## Calculated shortest interatomic distance and bulk modulus of crystals of three elements

What follows is a table of 6 crystals of three elements together with their shortest interatomic distance and bulk modulus. The values are not measured but calculated, using PBEsol as implemented in the unnamed plane-wave code.

```
crystal	structure	shortest distance (Å)	bulk modulus (GPa)
Rb2SnBr6	Fm-3m	2.616	13
CsSrF3	cubic perovskite	2.369	44
SrZrO3	P4mm	2.004	144
ScOF	P4/nmm	2.077	159
Ti3InN	Pm-3m	2.075	168
MgAl2O4	spinel	1.923	190
```

The shortest interatomic distances range from 1.923 Å for MgAl2O4 up to 2.616 Å for Rb2SnBr6. A tendency can be seen between the two properties, in that a larger shortest interatomic distance usually comes with a lower bulk modulus. A departure from this tendency is seen for ScOF and SrZrO3. Of the two, ScOF has the larger shortest interatomic distance, 2.077 Å compared with 2.004 Å, whereas its bulk modulus, 159 GPa, is higher than the 144 GPa of SrZrO3. The 3 crystals that contain oxygen have a mean shortest interatomic distance of 2.001 Å, whereas the others average 2.353 Å.